# Crystals of space group I4/mmm: band gaps

The table lists the band gaps of 9 crystals of space group I4/mmm, calculated with PBEsol+D3 in GPAW. Before these calculations, the crystal structures were relaxed with r2SCAN. The mean atomic mass is not a calculated result but follows from the formula.

```
crystal   band gap (eV)  mean atomic mass (u)
CaC2                1.2                 21.37
Sr2CuO4             0.0                 43.25
Na2HgO2             1.7                 55.71
BaCu2As2            0.0                 82.85
Sr4Sb2O             1.0                 87.14
CsAuCl3             0.7                 87.25
Bi2SeO2             0.4                105.79
Sr4Bi2O             0.9                112.06
CsAuI3              0.7                142.12
```

Within this set, band gap and mean atomic mass appear unrelated.